### Crystals of the WC type and their lattice parameter a, density of states near the Fermi level and Fermi velocity

This table covers 9 crystals of the WC type. It gives their lattice parameter a, density of states near the Fermi level and Fermi velocity, calculated with PBE. The program was ABINIT.

| crystal | a (Å) | DOS within 0.2 eV of the Fermi level (states/eV per atom) | mean Fermi velocity (×10⁵ m/s) |
|---|---|---|---|
| NbP | 3.33 | 0.26 | 3.1 |
| MoP | 3.25 | 0.41 | 6.0 |
| TiC | 3.04 | 0.21 | 2.6 |
| CdPt | 2.98 | 0.54 | 6.8 |
| PtMo | 2.81 | 0.78 | 5.5 |
| RuMo | 2.77 | 0.92 | 4.9 |
| NbCu | 2.77 | 0.84 | 4.8 |
| TiCu | 2.71 | 1.18 | 2.7 |
| FeCo | 2.46 | 1.83 | 2.4 |

Of all entries, NbP has the largest lattice parameter a: 3.33 Å. At the other end is FeCo, with 2.46 Å. The density of states near the Fermi level and the lattice parameter a tend to move in opposite directions. A higher density of states near the Fermi level usually comes with a smaller lattice parameter a. An exception: NbP has a higher density of states near the Fermi level than TiC (0.26 states/eV per atom against 0.21 states/eV per atom). Its lattice parameter a is larger all the same (3.33 Å against 3.04 Å).